## Point defects in crystals that contain silicon, calculated distance to the site's neighbours and change in volume per atom

The table below holds distance to the site's neighbours and change in volume per atom for 8 point defects in crystals that contain silicon. All values were calculated with PBEsol using VASP 6.6.1.

| crystal | crystal structure | defect | mean distance to neighbours (Å) | change in volume (%) |
|---|---|---|---|---|
| SiCO4 | C222_1 | Ga-doped, cell of 24 atoms | 1.81 | 12.174 |
| Si2Ge2SnC | P3m1 | B-doped, cell of 24 atoms | 1.97 | 0.705 |
| YFe2Si2 | I4/mmm | Pt-doped, cell of 25 atoms | 2.37 | 1.369 |
| ZrCo2Si2 | I4/mmm | Ga-doped, cell of 25 atoms | 2.31 | 0.897 |
| Si3Sn | R3m | 4.76% Bi | 2.74 | 2.943 |
| CoNiSi4 | Pmmn | Ru-doped, cell of 24 atoms | 2.40 | 2.502 |
| Si3GeO8 | C2/m | 12.5% N | 1.84 | 1.663 |
| NiSi | P2_13 | 6.25% Ga | 2.46 | 0.343 |

The largest change in volume per atom belongs to Ga-doped SiCO4 (12.174 %) and the smallest to NiSi with 6.25% Ga (0.343 %). The table gives no clear link between change in volume per atom and distance to the site's neighbours.